The table lists the maximum atomic spin moment and density of states near the Fermi level of 7 point defects in crystals that contain iron, all calculated with LDA in GPAW. The calculations use crystal structures that had already been relaxed with another method, PBE.

```
crystal      crystal structure                      defect  max. spin moment of an atom (μB)  DOS within 0.4 eV of the Fermi level (states/eV per atom)
FeRh                 CsCl type                      25% Mn                              3.42                                                        1.1
FeCu2GeS4                I-42m  Nb-doped, cell of 32 atoms                              2.97                                                        0.4
Fe7Co                    Im-3m  Pt-doped, cell of 32 atoms                              2.39                                                        0.9
Fe                         bcc  Ag-doped, cell of 32 atoms                              2.19                                                        1.0
HfFe2              cubic Laves                      25% Zr                              1.72                                                        1.0
Al2Fe3Mo3C2              P-4m2                    16.7% Cr                              1.61                                                        1.0
FeB                       Pnma                      25% Co                              1.18                                                        0.8
```

The maximum atomic spin moment ranges from 1.18 μB for FeB with 25% Co up to 3.42 μB for FeRh with 25% Mn. Sorting the crystals by maximum atomic spin moment leaves their density of states near the Fermi level without any recognisable pattern.